The shear modulus and volume per atom in this table were calculated for 11 crystals of two elements with PBE. The calculations were run in GPAW. The mean atomic mass is included for comparison. It follows from the formula and was not calculated.

```
crystal    structure  shear modulus (GPa)  mean atomic mass (u)  volume per atom (Å³)
CO2         P4_12_12                  133                 14.67                 7.790
SiO2        I4_1/amd                  150                 20.03                 8.946
SiO2        P4_12_12                   40                 20.03                15.178
SiS2           I-42d                   19                 30.74                23.143
Na3As       P6_3/mmc                   13                 35.97                25.476
SrSi2      CdI2 type                   33                 47.93                23.761
NaBr       rock salt                   11                 51.45                27.467
PdRu3     Cu3Au type                  159                102.41                14.075
HfAl          P4/mmm                   62                102.74                18.927
TaAl            Cmmm                   64                103.97                16.829
HgS      zinc blende                   15                116.33                27.076
```

The shear modulus is highest for PdRu3 and lowest for NaBr, with values of 159 GPa and 11 GPa. Taken as a whole, the table shows a tendency for the shear modulus to be lower in crystals whose volume per atom is larger. PdRu3 goes against this trend. Its volume per atom is larger than that of CO2, 14.075 Å³ against 7.790 Å³. Yet its shear modulus is higher, 159 GPa against 133 GPa. For the 3 crystals in the table that contain oxygen, the mean shear modulus comes to 108 GPa. The remaining crystals have a mean of 47 GPa.